Change in volume per atom and density of states near the Fermi level for a set of point defects in crystals that contain tungsten

This table gives the change in volume per atom and density of states near the Fermi level of 18 point defects in crystals that contain tungsten. The figures were calculated, using PBEsol within GPAW.

```
crystal,crystal structure,defect,change in volume (%),DOS within 0.4 eV of the Fermi level (states/eV per atom)
TiTaW2,Pmmm,"Hf-doped, cell of 32 atoms",0.51,1.063
FeW3,Fm-3m,"Ru-doped, cell of 32 atoms",-0.50,0.817
Al4NiCuW2,P4/mmm,12.5% Nb,0.71,0.770
VWC2,Pmm2,12.5% B,1.27,0.733
Pt2WMo,Pmm2,25% Au,1.71,0.667
W7Mo,P-4m2,14.3% Zr,3.13,0.619
W2B,I4/mcm,25% Mn,-5.83,0.585
Ti2NbWO8,Pm,12.5% F,2.02,0.504
V3WC4,Pm-3m,12.5% B,0.97,0.501
NbWSiC,Pmm2,"As-doped, cell of 32 atoms",0.22,0.431
TaWMoP3,Cm,5.56% C,-1.46,0.430
WMoSb2P2,Cm,25% Te,0.58,0.375
WP,WC type,5.56% S,-0.06,0.372
WSiC2,P3m1,25% In,3.66,0.285
TaWSi2Ge2,Amm2,"Al-doped, cell of 36 atoms",0.08,0.280
WSiGe,I4mm,11.1% Ta,0.74,0.229
W2Si3Ge,Cm,25% Ga,0.05,0.209
WSi2,I4/mmm,"10% Sn, +2% biaxial strain in the (001) plane",2.05,0.141
```

We find no clear pattern linking the density of states near the Fermi level to the change in volume per atom in this set. Of the crystals in the table, 6 contain silicon. Their density of states near the Fermi level averages 0.263 states/eV per atom, against 0.620 states/eV per atom for the others.